## Calculated maximum atomic spin moment and band gap for crystals that contain manganese

For 8 crystals that contain manganese, PBEsol+U calculations in VASP 6.6.1 yield the maximum atomic spin moment and band gap shown in the table. We relax all structures with PBE before these calculations. We take the mean atomic mass from the formula. It is not a calculation result.

| crystal | structure | max. spin moment of an atom (μB) | band gap (eV) | mean atomic mass (u) |
|---|---|---|---|---|
| Rb2MnSe2 | Ibam | 4.52 | 1.599 | 77 |
| TiVMn2O6 | R3 | 4.56 | 0.978 | 30 |
| Mn2AlO4 | I4_1/amd | 4.33 | 0.000 | 29 |
| K2MnF4 | I4/mmm | 4.69 | 3.805 | 30 |
| RbKMnF4 | I4mm | 4.68 | 2.933 | 36 |
| LiMn2InTe4 | I-42m | 4.48 | 1.511 | 93 |
| MnFeP2O6 | Cm | 4.64 | 0.000 | 27 |
| MnFeAs2O6 | Cm | 4.37 | 0.000 | 36 |

A larger band gap usually goes with a larger maximum atomic spin moment in this set. The trend fails for LiMn2InTe4 against MnFeP2O6: LiMn2InTe4 leads in band gap (1.511 eV against 0.000 eV), but its maximum atomic spin moment is smaller (4.48 μB against 4.64 μB).